Calculated values of shear modulus and volume per atom for 9 crystals that contain zinc follow. Method: PBEsol. Program: VASP. Mean atomic mass is derived from composition and is not a calculated result.

```
crystal     structure  mean atomic mass (u)  shear modulus (GPa)  volume per atom (Å³)
ZnCd3Te3S        Amm2                 102.2                 14.8                 30.11
Y2ZnS4         spinel                  53.1                 29.7                 22.91
Zn4TeSeS2        Amm2                  66.5                 29.5                 22.08
ZnIn             C2/m                  90.1                 17.9                 20.09
ZnBeSe2         P-4m2                  58.1                 38.0                 19.56
Li2MgZnAs2      P-4m2                  42.2                 39.8                 18.20
Rb2CaZnF6      P4/mmm                  39.0                 31.4                 15.77
MgZn3F8          Immm                  31.0                 38.7                 11.47
MgZn3O4        P4/mmm                  35.6                 81.5                  9.66
```

A larger volume per atom tends to go with a lower shear modulus. Y2ZnS4 and ZnIn run against the tendency. Y2ZnS4 has the larger volume per atom, 22.91 Å³ against 20.09 Å³, yet the higher shear modulus, 29.7 GPa against 17.9 GPa.